A table of point defects in crystals that contain cadmium and their distance to the site's neighbours and change in volume per atom

The table below lists the distance to the site's neighbours and change in volume per atom of 10 point defects in crystals that contain cadmium. All values were calculated with PBE in Quantum ESPRESSO.

```
crystal     crystal structure                                                                defect  mean distance to neighbours (Å)  change in volume (%)
Cd3Hg2Te5                 R3m                                            Bi-doped, cell of 30 atoms                           3.0804                   2.3
Cd2SeS                   P3m1  Hg-doped, −2.4% biaxial strain in the (0001) plane, cell of 36 atoms                           2.6380                   0.2
CdO                  P4_2/mnm                                             F-doped, cell of 32 atoms                           2.4270                   1.3
Cd2SnO4                  Imma                                             F-doped, cell of 28 atoms                           2.3760                   1.6
Cd2AsCl                  P3m1                    5.56% Cu, −1.2% biaxial strain in the (0001) plane                           2.3474                   0.0
CdF2                 fluorite                                            In-doped, cell of 24 atoms                           2.2699                   0.8
MgZn3Cd2O6               P3m1                                            In-doped, cell of 36 atoms                           2.1006                   0.3
Zn2CdO3                  P3m1                                            In-doped, cell of 24 atoms                           2.0975                   0.2
Zn3CdO4                   R3m                                                               6.25% N                           2.0208                  −0.4
ZnCdO2                   P3m1                                            Al-doped, cell of 32 atoms                           1.8430                  −0.5
```

The largest change in volume per atom belongs to Bi-doped Cd3Hg2Te5 (2.3 %), and the smallest to Al-doped ZnCdO2 (−0.5 %). As a general tendency, the distance to the site's neighbours is larger where the change in volume per atom is larger. The trend is not followed by In-doped CdF2 and Hg-doped Cd2SeS. The change in volume per atom of In-doped CdF2 is larger (0.8 %, against 0.2 % for Hg-doped Cd2SeS), while the distance to the site's neighbours of In-doped CdF2, at 2.2699 Å, is smaller than the 2.6380 Å of Hg-doped Cd2SeS. The 4 crystals that contain zinc have a mean change in volume per atom of −0.1 %. For the others, the mean is 1.0 %.